For 13 crystals of four elements, the density of states near the Fermi level, density and mean nearest-neighbour distance below were calculated with PBEsol in VASP 6.6.1. The mean atomic mass is not a calculated result. It follows from the formula.

```
crystal       structure  mean atomic mass (u)  DOS within 0.2 eV of the Fermi level (states/eV per atom)  density (g/cm³)  mean nearest-neighbour distance (Å)
ZnCdW2O6            R32                 64.15                                                       0.40            9.628                                 2.03
NbSnPb2O6          I4mm                 72.20                                                       0.47            8.044                                 2.07
GaInSb2N4           I-4                 60.51                                                       0.37            6.409                                 2.08
MnTlCuN2          P-4m2                 70.18                                                       0.51            7.515                                 2.13
ZrHf2TiN4            Cm                 69.01                                                       0.36           10.416                                 2.20
Ba2CeMoO6        P4/mmm                 60.67                                                       0.32            6.600                                 2.22
TiAlMoC           P-3m1                 45.70                                                       0.31            5.708                                 2.26
TaNb3As2N2         Pmm2                 79.69                                                       0.20            9.536                                 2.38
Ni5IrWMo           Amm2                 95.68                                                       0.79           13.178                                 2.51
TaNb2PdSi4           Pm                 73.19                                                       0.42            8.073                                 2.54
Al2Cu2Au3Pd2       P3m1                109.42                                                       0.34           12.383                                 2.57
Zr2TiNbSi4         Pmmm                 54.45                                                       0.50            5.606                                 2.62
SrAg3AuSb2          R3m                121.67                                                       0.18            9.011                                 2.86
```

Where the mean atomic mass is higher, the density tends to be higher as well. Compare NbSnPb2O6 and ZnCdW2O6: NbSnPb2O6 has the higher mean atomic mass (72.20 u, 64.15 u), but the lower density (8.044 g/cm³, 9.628 g/cm³). NbSnPb2O6 has the heavier atoms yet is the less dense of the two. The reason is that they take up more room: the volume per atom is 14.904 Å³ for NbSnPb2O6 against 11.063 Å³ for ZnCdW2O6. The highest density belongs to Ni5IrWMo, at 13.178 g/cm³, and the lowest density to Zr2TiNbSi4, at 5.606 g/cm³.

Such calculations leave open whether every crystal here can be made. Some exist only on paper.